The table lists the net spin moment per atom and formation energy of 12 crystals of three elements. All values were calculated with PBE+U in VASP.

| crystal | structure | net moment per atom (μB) | formation energy (eV/atom) |
|---|---|---|---|
| Gd3Y2Zn2 | P6_3/mmc | 3.366 | -0.120 |
| EuCo10Si2 | P4/nmm | 0.449 | -0.155 |
| EuGd3B24 | P4/mmm | 0.008 | -0.434 |
| Eu2AlAu2 | P4/mbm | 2.915 | -0.572 |
| Gd4HfSb9 | P4/n | 0.000 | -0.620 |
| Mn3Fe2O8 | Cmce | 0.077 | -1.776 |
| KCo3F10 | Pma2 | 0.000 | -2.292 |
| Mn3NiF8 | Cmm2 | 0.000 | -2.768 |
| Li10Mn3F16 | R-3m | 0.172 | -3.074 |
| Al2CoF9 | Cmcm | 0.000 | -3.308 |
| Sc3MnO6 | Cmc2_1 | 0.000 | -3.385 |
| BaGd2O4 | Pnma | 0.000 | -3.608 |

The formation energy is highest for Gd3Y2Zn2 and lowest for BaGd2O4. There is a tendency for the net spin moment per atom to increase with the formation energy. Compare Gd4HfSb9 and Li10Mn3F16. The formation energy is -0.620 eV/atom for Gd4HfSb9 and -3.074 eV/atom for Li10Mn3F16. The net spin moment per atom of Gd4HfSb9, 0.000 μB, is nevertheless smaller than that of Li10Mn3F16, 0.172 μB. Crystals that contain europium (3 of them) have a mean formation energy of -0.387 eV/atom, compared with -2.328 eV/atom for the others.